### Computed electron affinity, ionisation energy, surface energy and band gap for films that contain antimony

Calculated electron affinity, ionisation energy, surface energy and band gap for 10 films that contain antimony follow. Method: r2SCAN, program: VASP.

```
crystal           crystal structure    film  electron affinity (eV)  ionisation energy (eV)  surface energy (J/m²)  band gap (eV)
Sr2Ca2BiSbO(100)               I4mm   9.5 Å                     2.4                   2.705                   0.92            0.3
KCdSb(100)                   P4/nmm   9.6 Å                     2.5                   3.289                   0.36            0.8
ScNiSb(110)            half-Heusler   4.3 Å                     3.4                   3.905                   1.42            0.5
NaCdSb(010)                    Pnma  11.8 Å                     3.5                   4.062                   0.43            0.6
Ga2BSbAs2(11-20)               P3m1   3.9 Å                     3.8                   5.361                   0.59            1.6
RbSbF6(11-20)                   R-3   7.7 Å                     3.9                  10.226                   0.13            6.3
InCdSbS(11-20)                  R3m  11.0 Å                     4.0                   5.137                   0.32            1.2
B5SbAs4(11-20)                  R3m   3.4 Å                     4.1                   5.487                   1.01            1.4
Al2SbP(11-20)                   R3m  16.6 Å                     4.2                   4.956                   0.62            0.8
In5Sb3As2(11-20)                R3m   6.7 Å                     4.4                   4.938                   0.48            0.6
```

A higher ionisation energy generally goes with a larger band gap, though not in every case. Compare NaCdSb(010) and KCdSb(100): ionisation energy is 4.062 eV and 3.289 eV, band gap is 0.6 eV and 0.8 eV. So NaCdSb(010) has the higher ionisation energy but the smaller band gap. At the top of the ionisation energy range is RbSbF6(11-20) with 10.226 eV. At the bottom is Sr2Ca2BiSbO(100) with 2.705 eV.